## Density of states near the Fermi level, density and lattice parameter a across crystals of space group Pm-3m that contain nitrogen

This table gathers the density of states near the Fermi level, density and lattice parameter a of 6 crystals of space group Pm-3m that contain nitrogen, all computed at the rev-vdW-DF2 level with CP2K.

<table>
<tr><th>crystal</th><th>DOS within 0.2 eV of the Fermi level (states/eV per atom)</th><th>density (g/cm³)</th><th>a (Å)</th></tr>
<tr><td>Ti4C3N</td><td>0.2</td><td>5.0</td><td>4.300</td></tr>
<tr><td>La3InN</td><td>0.5</td><td>6.6</td><td>5.149</td></tr>
<tr><td>Zr4C3N</td><td>0.2</td><td>6.7</td><td>4.685</td></tr>
<tr><td>InNi3N</td><td>0.4</td><td>8.8</td><td>3.865</td></tr>
<tr><td>Hf4C3N</td><td>0.2</td><td>13.0</td><td>4.600</td></tr>
<tr><td>Hf4CN3</td><td>0.3</td><td>13.6</td><td>4.541</td></tr>
</table>

The density does not appear to follow the lattice parameter a in any recognisable way here.